Crystals of two elements: computed maximum zone-centre phonon frequency without LO shift and density

Using UPET at the PET-OMAD-S level, we obtain the maximum zone-centre phonon frequency without LO shift and density of 13 crystals of two elements, listed in the table.

```
crystal	structure	max. phonon at Γ, no LO shift (cm⁻¹)	density (g/cm³)
TaMo	CsCl type	226.3	14.098
V4W3	I4/mmm	301.4	12.683
In2Pt	antifluorite	137.3	10.892
LaPb3	Cu3Au type	102.8	10.701
LuSe	rock salt	144.6	9.569
HgSb3	Cu3Au type	96.8	9.168
HfO2	I4_1/amd	639.0	8.446
NbAs	WC type	274.9	8.142
TiMo	Cmmm	235.4	7.769
Ge3C	Cm	617.6	5.682
Sc3Hf	P-6m2	174.4	5.677
BaO	P6_3/mmc	264.3	5.220
SnBr2	rutile	141.5	4.360
```

TaMo gives the highest density, 14.098 g/cm³. At the other end, SnBr2 gives 4.360 g/cm³. The maximum zone-centre phonon frequency without LO shift does not follow the density in any clear way across these crystals. Ge3C and Sc3Hf have nearly the same density (5.682 g/cm³ and 5.677 g/cm³), but clearly different values of the maximum zone-centre phonon frequency without LO shift (617.6 cm⁻¹ and 174.4 cm⁻¹).